For 7 crystals of space group Amm2, densities of states near the Fermi level were calculated with WC using Quantum ESPRESSO. The results are given below. The geometries are those obtained from an earlier relaxation with r2SCAN. Mean atomic mass is listed for reference. It is determined by the formula and not by the calculations.

| crystal | DOS within 0.2 eV of the Fermi level (states/eV per atom) | mean atomic mass (u) |
|---|---|---|
| In2Cu3Bi | 0.35 | 104.88 |
| In2Cu3Ag | 0.25 | 88.02 |
| Y3Mg3Ag2Hg | 1.03 | 84.00 |
| Y3Mg3Ag2Au | 0.96 | 83.59 |
| TiPtSi4 | 0.51 | 59.21 |
| Ni4Si3Ge | 0.30 | 48.96 |
| TiNiSi4 | 0.54 | 36.48 |

The highest density of states near the Fermi level in the table belongs to Y3Mg3Ag2Hg (1.03 states/eV per atom), the lowest to In2Cu3Ag (0.25 states/eV per atom). No clear relation between mean atomic mass and density of states near the Fermi level is seen in this table.